The table lists 14 crystals that contain phosphorus with their density of states near the Fermi level and density. We calculated these values with PBEsol, using VASP.

| crystal | structure | DOS within 0.2 eV of the Fermi level (states/eV per atom) | density (g/cm³) |
|---|---|---|---|
| Sc2TlP3 | P-6m2 | 0.290 | 5.4 |
| In2PN | P3m1 | 0.128 | 5.7 |
| GaIn3BiP3 | Pmm2 | 0.067 | 5.6 |
| Ta2Nb3P5 | R-3m | 0.652 | 8.4 |
| BaEuNi4P4 | C2/m | 0.881 | 6.5 |
| MoP2 | P6/mmm | 0.610 | 6.5 |
| AlSbPN | P3m1 | 0.280 | 4.3 |
| La2FeP2Se | P-6m2 | 0.637 | 4.4 |
| TiGaP | P-62m | 0.706 | 5.5 |
| InBP2 | P3m1 | 0.141 | 4.4 |
| BaHg2P2 | P-3m1 | 0.068 | 8.0 |
| SrPd2AsP | I4mm | 0.377 | 7.4 |
| GaAlP2 | Pmmn | 0.447 | 4.0 |
| InBPN | Cm | 0.176 | 5.3 |

The density reaches its maximum of 8.4 g/cm³ for Ta2Nb3P5. Its minimum, 4.0 g/cm³, belongs to GaAlP2. Knowing the density of states near the Fermi level of a crystal here does not indicate its density in any clear way. GaIn3BiP3 and BaHg2P2 nearly match in density of states near the Fermi level (0.067 states/eV per atom against 0.068 states/eV per atom). In density they differ clearly (5.6 g/cm³ against 8.0 g/cm³).